## Calculated distance to the site's neighbours, change in volume per atom and density of states near the Fermi level of point defects in crystals that contain silver

Below are the distance to the site's neighbours, change in volume per atom and density of states near the Fermi level of 8 point defects in crystals that contain silver. All values were calculated with HSE06, using the unnamed code.

```
crystal    crystal structure                      defect  mean distance to neighbours (Å)  change in volume (%)  DOS within 0.4 eV of the Fermi level (states/eV per atom)
Ag3Pt             Cu3Au type  Co-doped, cell of 32 atoms                             2.87                 -0.10                                                      0.216
BaMgAgGe2              I-4m2  Zn-doped, cell of 45 atoms                             2.75                  0.27                                                      0.235
AgBF5                   P4/n                        5% O                             1.92                 -1.41                                                      0.264
AgPtBi2                P-3m1  Si-doped, cell of 36 atoms                             2.58                 -2.01                                                      0.302
BaAg2Ge2              I4/mmm                      10% Ga                             2.68                  0.22                                                      0.324
Ca2In8Ag              P4/mmm  Si-doped, cell of 44 atoms                             3.28                 -0.86                                                      0.375
ZrAg5                 P4/mmm  Cu-doped, cell of 24 atoms                             2.94                 -1.08                                                      0.446
AgPt3             Cu3Au type  Ti-doped, cell of 32 atoms                             2.74                 -0.47                                                      0.647
```

The density of states near the Fermi level ranges from 0.216 states/eV per atom for Co-doped Ag3Pt to 0.647 states/eV per atom for Ti-doped AgPt3. Sorting by the density of states near the Fermi level does not give any clear pattern in the change in volume per atom.